For 9 films with (100) faces, the density of states near the Fermi level and net spin moment per atom were calculated with r2SCAN+rVV10 using the unnamed plane-wave code. The results are collected in the following table. Prior to these calculations, the structures had been relaxed with PBEsol.

| crystal | crystal structure | film | DOS within 0.2 eV of the Fermi level (states/eV per atom) | net moment per atom (μB) |
|---|---|---|---|---|
| LaFeSi(100) | P4/nmm | 6.1 Å | 0.53 | 0.54 |
| TiNbO4(100) | I-4m2 | 5.9 Å | 0.25 | 0.04 |
| VO2(100) | P4_2/mnm | 4.5 Å | 0.33 | 0.33 |
| CoNiRu(100) | P2_1/m | 8.7 Å | 1.12 | 1.17 |
| LaMnAs(100) | P4/nmm | 8.0 Å | 0.77 | 0.77 |
| ThFe2SiC(100) | Cmcm | 5.8 Å | 0.75 | 0.60 |
| FeMoSi2(100) | P2_1 | 9.3 Å | 0.56 | 0.52 |
| MgMnGe(100) | P4/nmm | 5.7 Å | 0.55 | 1.09 |
| Co4Pd2Pt(100) | – | 10 Å, Pt at the surface | 0.83 | 1.27 |

Crystals with a larger net spin moment per atom tend to have a higher density of states near the Fermi level as well, although the relation is not strict. Against this tendency, MgMnGe(100) has a larger net spin moment per atom than ThFe2SiC(100) (1.09 μB and 0.60 μB) but a lower density of states near the Fermi level (0.55 states/eV per atom and 0.75 states/eV per atom). Among the entries, Co4Pd2Pt(100) has the largest net spin moment per atom, at 1.27 μB, and TiNbO4(100) has the smallest net spin moment per atom, at 0.04 μB.